Each row is one of 14 crystals of space group Immm that contain selenium, and the columns give its lattice parameter b and volume per atom as calculated with PBEsol using GPAW.

```
crystal       b (Å)  volume per atom (Å³)
Cd2SnTeSe2    5.963                 25.01
Zn2BeSe3      5.171                 17.08
SnPb2Se2S     5.993                 26.71
Al2GaInTe3Se  5.843                 24.47
Hg2SnTeSe2    5.987                 25.25
Sn3Se2S       5.880                 25.30
SnPb2TeSe2    6.158                 29.11
LaY2Se3       5.819                 24.40
AlGaIn2Te3Se  5.947                 25.83
Sn3SeS2       5.814                 24.47
Zn2HgSe3      5.403                 19.92
Hf2SeN2       4.122                 17.25
MgPb2Se2S     5.961                 25.01
PtGe2Se3      5.421                 19.67
```

Compare the volume per atom and lattice parameter b columns: a larger volume per atom tends to go with a larger lattice parameter b. Cd2SnTeSe2 and Sn3Se2S break the rule: Sn3Se2S has a larger volume per atom (25.30 Å³ against 25.01 Å³) and still a smaller lattice parameter b (5.880 Å against 5.963 Å). AlGaIn2Te3Se is another exception: its volume per atom is larger than that of Hg2SnTeSe2 (25.83 Å³ against 25.25 Å³), yet its lattice parameter b is smaller (5.947 Å against 5.987 Å).